Calculations with r2SCAN, performed in the unnamed code, provide the lattice parameter c and density of states near the Fermi level of the 8 crystals of space group Pm that contain molybdenum shown below.

```
crystal     c (Å)  DOS within 0.2 eV of the Fermi level (states/eV per atom)
Nb2PtIrMo4  5.053                                                       1.02
TaCo3Ru3Mo  5.294                                                       0.77
HfTi2MoSi4  6.519                                                       0.49
TiNb3Ru5Mo  7.391                                                       0.60
Co3Ru3WMo   5.274                                                       0.60
NbCo3Ru3Mo  5.291                                                       0.76
TiCo3Ru3Mo  5.256                                                       1.06
Ti2PtMoSi4  6.858                                                       0.39
```

- Values of the density of states near the Fermi level extend from 1.06 states/eV per atom in the case of TiCo3Ru3Mo to 0.39 states/eV per atom in the case of Ti2PtMoSi4.
- As a rule, though with some exceptions, the density of states near the Fermi level is lower for crystals whose lattice parameter c is larger.
- Against this tendency, the density of states near the Fermi level of TaCo3Ru3Mo is higher than that of Co3Ru3WMo, 0.77 states/eV per atom as opposed to 0.60 states/eV per atom, even though TaCo3Ru3Mo has the larger lattice parameter c of the two (5.294 Å as opposed to 5.274 Å).